### Computed minimum direct gaps for crystals of three elements

Calculated with PBEsol in Quantum ESPRESSO 7.5, the minimum direct gaps of 11 crystals of three elements are collected in the table below. All calculations start from structures previously relaxed with PBE. The column of mean atomic mass needs no calculation, since it follows from the formula.

```
crystal           mean atomic mass (u)  minimum direct gap (eV)
InAlN2 (R-3m)                    42.45                      1.4
Al2InP3 (Cmc2_1)                 43.62                      1.8
CaRh2O4 (spinel)                 44.27                      1.3
ZrSnO4 (P-4m2)                   45.66                      1.8
GeSn3O8 (R-3)                    46.40                      0.6
CdSnF4 (R-3m)                    51.19                      3.1
Na3CuBr4 (P-43m)                 56.52                      1.7
Zr3HfS8 (Pmm2)                   59.05                      0.9
Hf3SnO8 (C2/m)                   65.18                      2.5
Na3CuI4 (P-43m)                  80.01                      2.1
NaBiTe2 (R-3m)                  121.79                      1.2
```

Of all entries, CdSnF4 shows the largest minimum direct gap and GeSn3O8 the smallest, with 3.1 eV and 0.6 eV respectively. In this table, the minimum direct gap and the mean atomic mass show no clear relation.